**Orbital moment of the most magnetic element, magnetocrystalline anisotropy per volume and band gap of crystals that contain manganese**

For 16 crystals that contain manganese, the table gives orbital moment of the most magnetic element, magnetocrystalline anisotropy per volume and band gap. The values come from LDA calculations that I run in GPAW. The structures come from an earlier relaxation with PBEsol, not with the method used here. Unlike the other columns, the mean atomic mass follows directly from the formula.

| crystal | structure | orbital moment of the most magnetic element (μB) | magnetic anisotropy per volume, positive for an easy axis (MJ/m³) | mean atomic mass (u) | band gap (eV) |
|---|---|---|---|---|---|
| Mn3FeIr12 | Im-3m | 0.1391 | 0.00 | 157.96 | 0.00 |
| MnIr3 | Cu3Au type | 0.1187 | 0.00 | 157.90 | 0.00 |
| CaMn2Bi2 | P-3m1 | 0.0946 | -7.65 | 113.58 | 0.00 |
| CsMnSb | P4/nmm | 0.0541 | 0.87 | 103.20 | 0.48 |
| RbMnSb | P4/nmm | 0.0549 | 0.89 | 87.39 | 0.53 |
| CaMn2Sb2 | P-3m1 | 0.0558 | -1.31 | 78.69 | 0.00 |
| KMnSb | P4/nmm | 0.0550 | 0.89 | 71.93 | 0.50 |
| Mn3Ga | Cu3Au type | 0.0182 | 0.00 | 58.63 | 0.00 |
| Mn6AlGa | P4/mmm | 0.0083 | -1.30 | 53.29 | 0.00 |
| MnAlCo2 | Heusler | 0.0262 | 0.00 | 49.95 | 0.00 |
| Mn3Al | Cu3Au type | 0.0177 | 0.00 | 47.95 | 0.00 |
| BaMnF6 | R-3m | -0.0139 | -0.14 | 38.28 | 2.01 |
| SrMnSeO6 | P312 | -0.0110 | 0.16 | 35.28 | 0.38 |
| BaSrMn2F12 | R-3m | -0.0138 | -0.14 | 35.18 | 1.99 |
| SrMnF6 | R-3m | -0.0134 | -0.15 | 32.07 | 1.95 |
| SrMnSO6 | P312 | -0.0102 | 0.26 | 30.07 | 0.60 |

The orbital moment of the most magnetic element ranges from -0.0139 μB for BaMnF6 up to 0.1391 μB for Mn3FeIr12. The orbital moment of the most magnetic element and the mean atomic mass mostly go together. A higher orbital moment of the most magnetic element usually comes with a higher mean atomic mass. Compare SrMnSO6 with BaMnF6. The orbital moment of the most magnetic element is -0.0102 μB for SrMnSO6 and -0.0139 μB for BaMnF6. The mean atomic mass is 30.07 u and 38.28 u. So SrMnSO6 has the higher orbital moment of the most magnetic element and yet the lower mean atomic mass. One more counterexample involves CsMnSb and CaMn2Sb2. For CsMnSb the orbital moment of the most magnetic element is 0.0541 μB, and for CaMn2Sb2 it is 0.0558 μB, so CaMn2Sb2 has the higher orbital moment of the most magnetic element, but the mean atomic mass of CaMn2Sb2 (78.69 u) is lower than that of CsMnSb (103.20 u). Averaged over the crystals that contain strontium, 4 in all, the orbital moment of the most magnetic element is -0.0121 μB. For the rest it is 0.0524 μB. With one element going down a group (KMnSb 0.0550 μB, RbMnSb 0.0549 μB, CsMnSb 0.0541 μB), the orbital moment of the most magnetic element falls step by step. These calculations do not show whether all of these crystals can be made, and some of them exist only on paper.